### Crystals of space group R-3m: effective electron mass, elastic constant C11 and elastic constant C12

We compute the effective electron mass, elastic constant C11 and elastic constant C12 of 8 crystals of space group R-3m with LDA, using GPAW, and collect the results in the table.

```
crystal	electron mass (mₑ)	C11 (GPa)	C12 (GPa)
Mg2PI	0.258	115.2	30.55
SrCdO2	0.269	189.9	105.77
GaCuO2	0.469	276.4	102.65
InCuO2	0.505	194.3	87.02
NaYF4	0.559	154.2	53.98
CuScO2	0.620	234.5	79.50
ScInN2	0.712	413.0	124.50
AlCuO2	0.716	321.2	85.11
```

At 0.716 mₑ, the effective electron mass of AlCuO2 exceeds that of every other crystal here, and at 0.258 mₑ, the effective electron mass of Mg2PI falls below all the rest. A higher elastic constant C11 tends to go with a larger effective electron mass in this set. One exception involves GaCuO2 and NaYF4. The elastic constant C11 of GaCuO2 is higher (276.4 GPa against 154.2 GPa), but its effective electron mass is smaller (0.469 mₑ against 0.559 mₑ). The effective electron mass in the series AlCuO2 0.716 mₑ, GaCuO2 0.469 mₑ, InCuO2 0.505 mₑ rises at some steps and falls at others.